## Crystals of space group R-3m: calculated volumes per atom

This table holds the volumes per atom that I calculated for 13 crystals of space group R-3m. The calculations were done with SevenNet-l3i5 in SevenNet 0.13.0. I did not calculate the mean atomic mass. It is taken from the formula of each crystal.

```
crystal     volume per atom (Å³)  mean atomic mass (u)
Sn2TeSe                   30.186                111.00
InAuTe2                   27.463                141.75
RbCd4P3                   26.252                 78.50
CoPtSi2Ge2                15.379                 75.91
Zr3N2                     14.668                 60.34
ScAuO2                    14.271                 68.48
BaNi4O8                   13.916                 38.47
MnMo                      13.895                 75.44
NaInO2                    12.949                 42.45
MnCoNi6                   10.976                 58.25
TiVC2                      9.561                 30.71
Ni2H                       7.848                 39.46
MnB2                       7.555                 25.52
```

Of all the crystals, Sn2TeSe has the largest volume per atom, at 30.186 Å³, and MnB2 has the smallest, at 7.555 Å³. As a rule, the volume per atom is larger where the mean atomic mass is higher, though not in every case. This does not hold for MnCoNi6 and BaNi4O8. Although MnCoNi6 has the higher mean atomic mass (58.25 u against 38.47 u), its volume per atom of 10.976 Å³ is smaller than that of BaNi4O8, 13.916 Å³. The 3 crystals that contain manganese have a mean volume per atom of 10.809 Å³. The others have a mean of 17.249 Å³.